Calculated volume per atom and bulk modulus of crystals that contain arsenic

This entry collects 13 crystals that contain arsenic. For each one, the volume per atom and bulk modulus were calculated with LDA, and the runs were done in CP2K.

```
crystal                volume per atom (Å³)  bulk modulus (GPa)
GaSb3As3P (Pmm2)                      23.20                54.0
SbAsI6 (R3)                           36.98                15.4
In3As2P (P3m1)                        26.72                63.0
Al7AsP6 (R3m)                         20.32                86.5
LaAs (rock salt)                      28.03                76.8
Al3As2P (I-4m2)                       21.52                79.0
TiCoAs (half-Heusler)                 13.80               193.8
SbAsTeSe2 (R3m)                       25.18                51.5
In4As3P (P-43m)                       26.93                62.1
Ga2InAs3 (P3m1)                       24.02                67.0
Ga3SbAsP (P3m1)                       23.17                69.3
Cd2AsI (P3m1)                         31.95                31.8
GaInAs2 (P-4m2)                       24.86                65.4
```

As a rough rule in this set, the larger the volume per atom, the lower the bulk modulus, with some pairs breaking the pattern. The trend does not hold for LaAs compared with GaSb3As3P. Although LaAs has the larger volume per atom, 28.03 Å³ against 23.20 Å³, its bulk modulus of 76.8 GPa is higher than the 54.0 GPa of GaSb3As3P.

Not every crystal here has been made, and these calculations cannot tell which ones can be. Some exist only on paper.